Computed shear modulus, minimum optical phonon frequency and maximum zone-centre phonon frequency without LO shift for a set of crystals that contain scandium

The table below lists the shear modulus, minimum optical phonon frequency and maximum zone-centre phonon frequency without LO shift of 9 crystals that contain scandium, calculated with PBE in the unnamed plane-wave code.

| crystal | structure | shear modulus (GPa) | min. optical phonon at Γ (cm⁻¹) | max. phonon at Γ, no LO shift (cm⁻¹) |
|---|---|---|---|---|
| YSc4N5 | C2/m | 141.80 | 174.62 | 601 |
| YScSi | I4/mmm | 49.24 | 112.42 | 272 |
| Sc4AlN5 | C2/m | 148.08 | 190.00 | 640 |
| ScGa3C3 | P6_3/mmc | 118.48 | 73.31 | 675 |
| ScAlBi2O6 | R3 | 51.80 | 92.81 | 575 |
| ScAlO3 | P4/mbm | 119.85 | -204.03 | 851 |
| ScGaAu2S4 | P-3m1 | 20.76 | 24.02 | 410 |
| YScGaN3 | C2/c | 90.01 | -235.84 | 614 |
| Y2ScGaN4 | I4/mmm | 107.26 | -216.65 | 545 |

Among the crystals in the table, Sc4AlN5 has the highest shear modulus, at 148.08 GPa, and ScGaAu2S4 has the lowest shear modulus, at 20.76 GPa. The data suggest a general tendency: where the maximum zone-centre phonon frequency without LO shift is higher, the shear modulus is usually higher too. One departure from the trend concerns ScGa3C3 and YSc4N5. With 675 cm⁻¹ against 601 cm⁻¹, ScGa3C3 has the higher maximum zone-centre phonon frequency without LO shift, but its shear modulus (118.48 GPa) is lower than that of YSc4N5 (141.80 GPa). The mean shear modulus is 121.79 GPa for the 4 entries that contain nitrogen and 72.03 GPa for all other entries.

Negative entries in the phonon frequency table represent imaginary frequencies. Their presence shows that the structure is not stable in the form considered.